Mean nearest-neighbour distance and formation energy of crystals that contain sulfur

Table entries give the mean nearest-neighbour distance and formation energy for 14 crystals that contain sulfur. These values come from revPBE calculations carried out in SIESTA.

```
crystal     structure  mean nearest-neighbour distance (Å)  formation energy (eV/atom)
Hg6TeS5          P3m1                                2.640                     −0.2736
Sn2SeS           Pmm2                                2.889                     −0.4276
Al4TeSe2S          Cm                                2.534                     −0.4519
CdHgSeS          Pmm2                                2.646                     −0.4864
RuS2             Pnnm                                2.317                     −0.5117
Si3SnS8            C2                                2.197                     −0.5157
Cd5Te2Se2S        R3m                                2.701                     −0.5207
Pb2SeS           P3m1                                3.003                     −0.5866
CdBiS2Br         C2/m                                2.695                     −0.5987
Ta3VS10            Pm                                2.311                     −0.6622
Ta3NbS10         Pmm2                                2.370                     −0.6998
V2NiS4           C2/m                                2.357                     −0.7558
KInTeS           Pmm2                                2.786                     −0.7805
Na2Li2SeS3       P3m1                                2.560                     −0.8758
```

The formation energy does not follow the mean nearest-neighbour distance in any evident way.